For 15 crystals that contain iron, degree of spin polarisation near the Fermi level and mean nearest-neighbour distance were calculated with PBEsol in VASP and are tabulated below. Mean atomic masses are taken from the formulas rather than computed.

<table>
<tr><th>crystal</th><th>mean atomic mass (u)</th><th>degree of spin polarisation (%)</th><th>mean nearest-neighbour distance (Å)</th></tr>
<tr><td>GaFe2Au (Heusler)</td><td>95</td><td>56.5</td><td>2.5886</td></tr>
<tr><td>Fe2CoPd2 (I4mm)</td><td>77</td><td>65.1</td><td>2.4766</td></tr>
<tr><td>FeNi3Pt2 (P4/mmm)</td><td>104</td><td>53.1</td><td>2.5340</td></tr>
<tr><td>Ca2Fe2S2OF2 (I4/mmm)</td><td>34</td><td>33.9</td><td>2.2326</td></tr>
<tr><td>AlFe3N4 (R3m)</td><td>31</td><td>4.0</td><td>1.8113</td></tr>
<tr><td>Fe2Co2Ni3Pd (Pmm2)</td><td>64</td><td>57.3</td><td>2.4661</td></tr>
<tr><td>FePd3 (R-3m)</td><td>94</td><td>25.3</td><td>2.6194</td></tr>
<tr><td>Fe5Ni4Pt (P4/mmm)</td><td>71</td><td>46.2</td><td>2.4888</td></tr>
<tr><td>Fe3Co2Pd (P4/mmm)</td><td>65</td><td>57.6</td><td>2.4533</td></tr>
<tr><td>FeCo3Pt4 (P-4m2)</td><td>127</td><td>47.9</td><td>2.5739</td></tr>
<tr><td>Fe3Pd (Immm)</td><td>68</td><td>58.8</td><td>2.4650</td></tr>
<tr><td>Fe3WSb4 (P2/m)</td><td>105</td><td>47.9</td><td>2.5347</td></tr>
<tr><td>ZnFe2Ru (Heusler)</td><td>70</td><td>57.1</td><td>2.5285</td></tr>
<tr><td>Fe3RuSn4 (R3)</td><td>93</td><td>68.2</td><td>2.6031</td></tr>
<tr><td>FeCo3Ni3Pt (Pmm2)</td><td>75</td><td>67.0</td><td>2.4503</td></tr>
</table>

Fe3RuSn4 has the highest degree of spin polarisation near the Fermi level (68.2 %), AlFe3N4 the lowest (4.0 %). The degree of spin polarisation near the Fermi level appears unrelated to the mean atomic mass within this set. For GaFe2Au and FePd3, the mean atomic masses are close (95 u, 94 u), the degrees of spin polarisation near the Fermi level distinctly apart (56.5 %, 25.3 %).

These calculations leave open whether all crystals can be made, and some are known only on paper.